Crystals that contain hydrogen: mean nearest-neighbour distance, density and band gap

This covers 6 crystals that contain hydrogen. The mean nearest-neighbour distance, density and band gap in the table were all obtained from PBE calculations in GPAW.

\begin{tabular}{lrrr}
\hline
crystal & mean nearest-neighbour distance (Å) & density (g/cm³) & band gap (eV) \\
\hline
AlGaInH9 (P3m1) & 1.7606 & 2.6 & 0.0 \\
LuTi3H8 (Pm-3m) & 1.9559 & 5.7 & 0.0 \\
SrLi2CdH6 (P4/mmm) & 1.9631 & 3.7 & 0.0 \\
BaNaSrLiH6 (F-43m) & 2.1269 & 3.3 & 2.0 \\
Na2HCl (P4/mbm) & 2.5010 & 1.8 & 2.8 \\
Mg4H3F5 (Imm2) & 1.9792 & 2.5 & 5.1 \\
\hline
\end{tabular}

- Crystals with a higher density mostly have a smaller band gap, though not in every case.
- A case that breaks the pattern is BaNaSrLiH6. Its density is higher than that of AlGaInH9 (3.3 g/cm³ vs. 2.6 g/cm³), and still its band gap is larger, 2.0 eV against 0.0 eV for AlGaInH9.
- The density ranges from 1.8 g/cm³ for Na2HCl up to 5.7 g/cm³ for LuTi3H8.